I calculated the birefringence, maximum zone-centre phonon frequency without LO shift, elastic constant C33 and refractive index of 6 crystals that contain titanium with LDA in VASP 6.6.1 and list the results in the table below.

```
crystal    structure  birefringence, extraordinary less ordinary index  max. phonon at Γ, no LO shift (cm⁻¹)  C33 (GPa)  long-wavelength refractive index
TiO2          rutile                                            0.2413                                 816.0        522                             2.833
Ca2TiSnO6     P4/mmm                                           -0.0270                                 872.8        361                             2.229
BaTiO3           R3m                                           -0.0620                                 510.7        291                             2.509
Sr2HfTiO6       P4mm                                           -0.0649                                 850.5        260                             2.239
NaTi2BiO6       P4mm                                           -0.0884                                 816.7        106                             2.476
MgTiO3           R-3                                           -0.3022                                 718.1        287                             2.183
```

The elastic constant C33 ranges from 106 GPa for NaTi2BiO6 to 522 GPa for TiO2. In general, the birefringence is higher where the elastic constant C33 is higher, although the trend is not strict. An exception is found for MgTiO3 and Sr2HfTiO6: the elastic constant C33 of MgTiO3 is higher (287 GPa against 260 GPa), yet its birefringence is lower (-0.3022 against -0.0649). I find a similar elastic constant C33 for BaTiO3 and MgTiO3, 291 GPa against 287 GPa, while the birefringence separates them clearly, -0.0620 against -0.3022.